Crystals that contain scandium compared by formation energy, density, volume per atom and Young's modulus

This table gives calculated formation energy, density, volume per atom and Young's modulus of 16 crystals that contain scandium. The calculations were done with SevenNet-0 in SevenNet 0.13.0.

| crystal | formation energy (eV/atom) | density (g/cm³) | volume per atom (Å³) | Young's modulus (GPa) |
|---|---|---|---|---|
| Y3ScZrHfO10 (Cm) | −3.54 | 5.0 | 15.4 | 130.51 |
| YSc2AlO6 (R-3) | −3.33 | 4.1 | 12.1 | 193.72 |
| ScTaO4 (C2/m) | −3.23 | 5.7 | 14.0 | 134.09 |
| YScGa2O6 (P-3m1) | −2.72 | 5.1 | 12.1 | 185.04 |
| Sc2Al3GaIn2O12 (R3) | −2.61 | 5.2 | 10.6 | 203.44 |
| YSc3In4O12 (R3) | −2.55 | 5.6 | 13.0 | 153.12 |
| ScTaPb2O6 (Amm2) | −2.39 | 8.6 | 14.2 | 109.97 |
| ScGa2InO6 (P1) | −2.15 | 5.3 | 12.5 | 92.62 |
| YSc2N3 (C2/m) | −1.84 | 4.8 | 12.7 | 261.11 |
| ScIn2Cu3O6 (C2/m) | −1.58 | 5.6 | 13.9 | 82.50 |
| Sc4InN5 (Immm) | −1.52 | 5.2 | 11.8 | 249.22 |
| YSc2In2N5 (Imm2) | −1.03 | 6.2 | 12.8 | 220.06 |
| Sc4Al2CuIr (R-3m) | −0.56 | 5.5 | 18.4 | 66.08 |
| Sc9In2SnB3 (P-3m1) | −0.52 | 4.2 | 20.6 | 43.14 |
| LiSc4Pb (P-6m2) | −0.12 | 4.6 | 23.5 | 23.71 |
| ScZnGaC2 (P-4m2) | 0.35 | 5.0 | 13.6 | 129.19 |

Crystals with higher Young's moduli mostly have smaller volumes per atom. ScTaO4 and ScGa2InO6 go against this. ScTaO4 has the higher Young's modulus (134.09 GPa against 92.62 GPa), yet its volume per atom, 14.0 Å³, is larger than that of ScGa2InO6, 12.5 Å³. YSc2N3 and LiSc4Pb mark the two ends of the range in Young's modulus, with 261.11 GPa and 23.71 GPa.